## Log entry, films with (11-20) faces: ionisation energy, surface energy, electron affinity and minimum direct gap

The table below lists the ionisation energy, surface energy, electron affinity and minimum direct gap of 12 films with (11-20) faces, all calculated with PBE in VASP 6.6.1.

```
crystal,crystal structure,film,ionisation energy (eV),surface energy (J/m²),electron affinity (eV),minimum direct gap (eV)
Al2CS(11-20),R3m,8.6 Å,4.59,1.2,4.0,0.84
GaAs(11-20),wurtzite,10.1 Å,5.10,0.5,4.0,1.09
GaAl3N4(11-20),R-3m,5.8 Å,4.67,2.5,4.4,0.27
CdSiN2(11-20),R3m,7.9 Å,5.12,0.3,4.6,0.54
In3SbP2(11-20),P3m1,8.7 Å,4.92,0.4,4.0,0.93
Zn2SeS(11-20),P3m1,9.9 Å,5.89,0.3,3.8,2.14
Al3Ga2As2P3(11-20),R3m,5.9 Å,5.44,0.8,5.0,0.47
Zn3CdS4(11-20),P3m1,9.8 Å,6.11,0.3,3.9,2.17
Cd2Hg2SeS3(11-20),P3m1,8.5 Å,5.84,0.2,4.6,1.25
Sn2Pb3SeS4(11-20),R3m,6.4 Å,4.37,0.4,3.8,0.64
SrHfCO(11-20),R3m,6.9 Å,2.82,1.1,2.0,0.90
GeSn4C3(11-20),R3m,7.5 Å,4.52,0.9,4.1,0.50
```

Of all the entries, Zn3CdS4(11-20) has the highest ionisation energy, at 6.11 eV, and SrHfCO(11-20) has the lowest, at 2.82 eV. On the whole, the surface energy goes down as the ionisation energy goes up. Expect some exceptions.

For GaAl3N4(11-20) and Sn2Pb3SeS4(11-20) the rule breaks down. The ionisation energy is 4.67 eV for GaAl3N4(11-20) and 4.37 eV for Sn2Pb3SeS4(11-20), while the surface energy is 2.5 J/m² for GaAl3N4(11-20) and 0.4 J/m² for Sn2Pb3SeS4(11-20), so the surface energy of GaAl3N4(11-20) is higher. Al3Ga2As2P3(11-20) and In3SbP2(11-20) are another exception: Al3Ga2As2P3(11-20) has the higher ionisation energy (5.44 eV against 4.92 eV), yet its surface energy is higher (0.8 J/m² against 0.4 J/m²). Al2CS(11-20) and GaAl3N4(11-20) have nearly the same ionisation energy, 4.59 eV and 4.67 eV, but clearly different values of the surface energy, 1.2 J/m² and 2.5 J/m².